For 17 crystals that contain mercury, the Young's modulus, minimum optical phonon frequency, effective electron mass and Debye temperature were calculated with PBEsol, using Quantum ESPRESSO, and the results are collected in the following table.

| crystal | structure | Young's modulus (GPa) | min. optical phonon at Γ (cm⁻¹) | electron mass (mₑ) | elastic Debye temperature (K) |
|---|---|---|---|---|---|
| Li2HgGeO4 | C222_1 | 60.31 | 22 | 0.38 | 282 |
| Cs2HgTe2 | Pbam | 12.88 | 14 | 0.35 | 91 |
| Cd2HgF6 | Immm | 71.55 | 76 | 0.35 | 264 |
| Cs2HgSe | Heusler | 21.28 | 38 | 0.28 | 116 |
| HgF2 | fluorite | 39.72 | 187 | 0.26 | 171 |
| Al2HgS4 | I-4 | 56.62 | 65 | 0.24 | 275 |
| Mg2HgS3 | P3m1 | 45.82 | 34 | 0.15 | 238 |
| MgHgS2 | P-4m2 | 45.09 | 51 | 0.14 | 211 |
| BeHgS2 | R3m | 75.86 | 54 | 0.13 | 274 |
| Mg3HgSe4 | P-43m | 39.69 | 38 | 0.13 | 200 |
| Zn3HgSeS3 | P3m1 | 69.15 | 29 | 0.10 | 260 |
| MgHgS2 | R3m | 44.72 | 43 | 0.10 | 210 |
| Zn2HgS3 | P3m1 | 68.32 | 31 | 0.10 | 258 |
| ZnHgS2 | P-4m2 | 61.78 | 42 | 0.07 | 229 |
| ZnBeHgTe3 | P3m1 | 56.07 | 23 | 0.06 | 199 |
| Zn2HgSe2S | Imm2 | 62.25 | 31 | 0.05 | 227 |
| Cd3HgSeS3 | P3m1 | 44.22 | 25 | 0.05 | 190 |

Within this set, the highest Young's modulus belongs to BeHgS2 (75.86 GPa), while the lowest Young's modulus is found for Cs2HgTe2 (12.88 GPa). As a rule, though with some exceptions, the crystals with a higher Young's modulus are also those with a higher Debye temperature.

Zn3HgSeS3 departs from this tendency. Its Young's modulus is higher than that of Li2HgGeO4 (69.15 GPa against 60.31 GPa), yet its Debye temperature is lower (260 K against 282 K). The mean Young's modulus is 63.51 GPa among the 5 crystals that contain zinc and 46.48 GPa among those that do not.